**Properties of crystals that contain vanadium: Young's modulus, bulk modulus and maximum zone-centre phonon frequency without LO shift**

Listed here are 11 crystals that contain vanadium together with their Young's modulus, bulk modulus and maximum zone-centre phonon frequency without LO shift. All values were obtained from SevenNet-l3i5 calculations carried out in SevenNet.

| crystal | Young's modulus (GPa) | bulk modulus (GPa) | max. phonon at Γ, no LO shift (cm⁻¹) |
|---|---|---|---|
| VPbSeO2 (P4/mmm) | 85.9 | 73.22 | 337.8 |
| ScVCu2 (P4/mmm) | 110.5 | 125.53 | 212.0 |
| V2CoNiSi8 (R3m) | 114.8 | 168.98 | 476.9 |
| VMnB2O6 (R-3) | 146.9 | 123.39 | 1082.3 |
| VWO5 (Cc) | 148.8 | 93.06 | 948.2 |
| V4CrN5 (I4/m) | 177.3 | 281.32 | 686.8 |
| ZrV3Si8 (C222) | 179.4 | 160.81 | 462.7 |
| TiTa2V5C4 (P3m1) | 205.4 | 200.21 | 620.3 |
| VMo2Si6 (Fmmm) | 223.0 | 201.12 | 448.6 |
| Hf4VCN4 (R3m) | 282.4 | 251.04 | 618.5 |
| TaVWC3 (P3m1) | 303.9 | 300.30 | 670.4 |

The highest Young's modulus belongs to TaVWC3 (303.9 GPa), the lowest to VPbSeO2 (85.9 GPa). Across the table, the Young's modulus is usually higher where the bulk modulus is higher. Against this tendency, the Young's modulus of ScVCu2 is lower than that of VWO5, 110.5 GPa as opposed to 148.8 GPa, even though ScVCu2 has the higher bulk modulus of the two (125.53 GPa as opposed to 93.06 GPa). Averaged over the 3 crystals that contain carbon, the Young's modulus is 263.9 GPa. The remaining crystals give a mean of 148.3 GPa.